### Films that contain phosphorus: calculated surface energy and band gap

This table records the calculated surface energy and band gap for 11 films that contain phosphorus. All calculations were done with PBE in VASP 6.6.1.

| crystal | crystal structure | film | surface energy (J/m²) | band gap (eV) |
|---|---|---|---|---|
| HfTiSbP(11-20) | P6_3mc | 5.6 Å | 1.47 | 0.000 |
| CuP2(001) | P2_1/c | 10.5 Å | 1.13 | 0.000 |
| AlPO4(001) | P2_1 | 13.5 Å | 0.92 | 4.482 |
| ScPO4(110) | I4_1/amd | 7.1 Å | 0.76 | 4.018 |
| CaAg2P2(100) | I4/mmm | 4.2 Å | 0.68 | 0.000 |
| Ga2AsP(11-20) | P3m1 | 5.9 Å | 0.59 | 0.948 |
| In5As2P3(100) | Imm2 | 6.4 Å | 0.56 | 0.647 |
| SnP(100) | I4mm | 7.7 Å | 0.55 | 0.000 |
| AlIn2As2P(11-20) | P3m1 | 8.4 Å | 0.53 | 1.219 |
| GaIn2As2P(100) | Imm2 | 4.2 Å | 0.39 | 1.612 |
| K4ZnP2(11-20) | R-3m | 8.5 Å | 0.31 | 0.281 |

In this set, the surface energy was highest for HfTiSbP(11-20), with 1.47 J/m², and lowest for K4ZnP2(11-20), with 0.31 J/m². The values did not reveal any clear link between the band gap and the surface energy.